### Calculated values: density of states near the Fermi level and work function of films that contain tungsten

Listed here are 12 films that contain tungsten together with their density of states near the Fermi level and work function. All values were obtained from revPBE calculations carried out in SIESTA 5.4.2. The crystal structures were relaxed beforehand with PBEsol.

\begin{tabular}{lrrrr}
\hline
crystal & crystal structure & film & DOS within 0.2 eV of the Fermi level (states/eV per atom) & work function (eV) \\
\hline
TaWMo2Si8(010) & Cmm2 & 11.8 Å & 0.385 & 4.28 \\
Nb2VWO8(010) & Cmm2 & 10.2 Å & 0.391 & 3.99 \\
HfWN2(11-20) & P-6m2 & 8.8 Å & 0.467 & 3.74 \\
WP(11-20) & WC type & 11.2 Å & 0.537 & 4.37 \\
Nb2WMo2(100) & C2/m & 13.0 Å & 0.656 & 3.05 \\
CoWP(001) & Pnma & 6.7 Å & 0.697 & 3.85 \\
WP2(010) & Cmc2\_1 & 5.6 Å & 0.745 & 4.86 \\
Ta3W2N5(10-10) & – & 8 Å, W at the surface & 0.753 & 4.12 \\
W6Mo(110) & C2/m & 8.6 Å & 0.769 & 4.12 \\
TiNi4W(100) & C2/m & 15.4 Å & 0.831 & 4.36 \\
WMoSi4(100) & C2/m & 3.9 Å & 1.099 & 4.34 \\
TaWMo(100) & Fmm2 & 4.8 Å & 1.400 & 3.32 \\
\hline
\end{tabular}

Knowing the work function of a crystal in this table gives little indication of its density of states near the Fermi level. With almost equal work function values of 4.28 eV and 4.34 eV, TaWMo2Si8(010) and WMoSi4(100) nevertheless show distinctly different density of states near the Fermi level values, 0.385 states/eV per atom and 1.099 states/eV per atom.